The table below lists the ionisation energy, surface energy relative to the bulk and H2, minimum direct gap and electron affinity of 6 films with (110) faces, all of which were calculated with PBE in VASP 6.6.1.

| crystal | crystal structure | film | ionisation energy (eV) | surface energy against bulk and H2 (J/m²) | minimum direct gap (eV) | electron affinity (eV) |
|---|---|---|---|---|---|---|
| GeSn(110) | zinc blende | 6.5 Å, H-capped | 4.68 | 0.424 | 0.94 | 3.8 |
| SiGe2Sn(110) | I-42d | 4.2 Å, H-capped | 4.99 | 0.297 | 1.98 | 3.2 |
| SiGe(110) | zinc blende | 7.8 Å, H-capped | 4.61 | 0.233 | 1.27 | 3.3 |
| Si(110) | diamond | 11.6 Å, H-capped | 4.70 | 0.141 | 1.00 | 3.7 |
| SiC(110) | zinc blende | 10.8 Å, H-capped | 5.08 | -0.081 | 1.91 | 3.3 |
| C(110) | diamond | 8.8 Å, H-capped | 3.13 | -0.808 | 2.12 | 1.0 |

In most cases, the crystals with a larger electron affinity are the ones whose minimum direct gap is smaller, so the two properties tend to change in opposite directions. Of all the crystals in the table, C(110) has the largest minimum direct gap at 2.12 eV, while GeSn(110) has the smallest minimum direct gap at 0.94 eV.